**Calculated density, maximum zone-centre phonon frequency without LO shift and minimum direct gap of crystals of space group I-42m that contain oxygen**

The density, maximum zone-centre phonon frequency without LO shift and minimum direct gap given here for 11 crystals of space group I-42m that contain oxygen are calculated values, obtained with PBEsol in VASP 6.6.1. Unlike the other columns, the mean atomic mass is derived directly from the formula rather than calculated.

```
crystal,density (g/cm³),"max. phonon at Γ, no LO shift (cm⁻¹)",mean atomic mass (u),minimum direct gap (eV)
CaTi2PbO6,6.3,796,43.90,1.8
KTi2BiO6,6.3,782,43.98,2.1
LiLaTi2O6,5.0,823,33.76,2.1
ScAl2BiO6,6.7,764,40.39,2.6
Rb2KNbO8,3.7,912,35.91,3.0
K3TaO8,3.9,903,35.52,3.3
LaYAl2O6,6.0,760,37.78,3.6
LuYAl2O6,7.0,802,41.38,3.7
Hf3SnO8,9.8,705,65.18,3.8
ZrHf2SnO8,8.7,699,57.91,3.8
Na3VO4,2.6,822,22.99,4.1
```

A higher maximum zone-centre phonon frequency without LO shift is in general accompanied by a lower density. An exception is formed by LuYAl2O6 and LaYAl2O6: LuYAl2O6 has the higher maximum zone-centre phonon frequency without LO shift (802 cm⁻¹ against 760 cm⁻¹), yet its density is higher (7.0 g/cm³ against 6.0 g/cm³). A mean maximum zone-centre phonon frequency without LO shift of 866 cm⁻¹ is found for the 3 crystals that contain potassium. The others average 771 cm⁻¹.